Change in volume per atom and distance to the site's neighbours of point defects in crystals that contain nickel

Here we list change in volume per atom and distance to the site's neighbours for 13 point defects in crystals that contain nickel. The calculations used PET-OMat-S and were run in UPET.

| crystal | crystal structure | defect | change in volume (%) | mean distance to neighbours (Å) |
|---|---|---|---|---|
| ScNiSb | half-Heusler | Ge-doped, cell of 24 atoms | -1.24 | 2.5988 |
| MnNi2Sn | Heusler | 25% Sb | 0.04 | 2.5976 |
| Co2NiIr | P3m1 | 25% Li | 0.26 | 2.5979 |
| NiSi | P2_13 | 6.25% Cu | 0.88 | 2.4659 |
| Ni2Pd4Ge3 | Amm2 | 12.5% Li | -1.06 | 2.5781 |
| FeNi3 | Cu3Au type | Nb-doped, cell of 32 atoms | 2.18 | 2.5754 |
| CaZnNiP2 | I-4m2 | Ag-doped, cell of 25 atoms | 7.07 | 2.6061 |
| HfCoNiSi2 | I-4m2 | 20% Au | 2.75 | 2.4332 |
| NiS2 | Pa-3 | Sn-doped, cell of 24 atoms | 6.98 | 2.6647 |
| NiPdSiGe | P2_1 | Pt-doped, cell of 32 atoms | 1.50 | 2.6649 |
| GeNi2O4 | spinel | Al-doped, cell of 28 atoms | -1.01 | 1.8145 |
| Ni2SiO4 | spinel | Ga-doped, cell of 28 atoms | 2.14 | 1.8800 |
| MnNiSb | half-Heusler | Pd-doped, cell of 24 atoms | 2.15 | 2.6540 |

The change in volume per atom does not follow the distance to the site's neighbours in any clear way in these data. Compare Ge-doped ScNiSb (distance to the site's neighbours 2.5988 Å, change in volume per atom -1.24 %) with Ag-doped CaZnNiP2 (distance to the site's neighbours 2.6061 Å, change in volume per atom 7.07 %). The distance to the site's neighbours is close, the change in volume per atom is clearly different.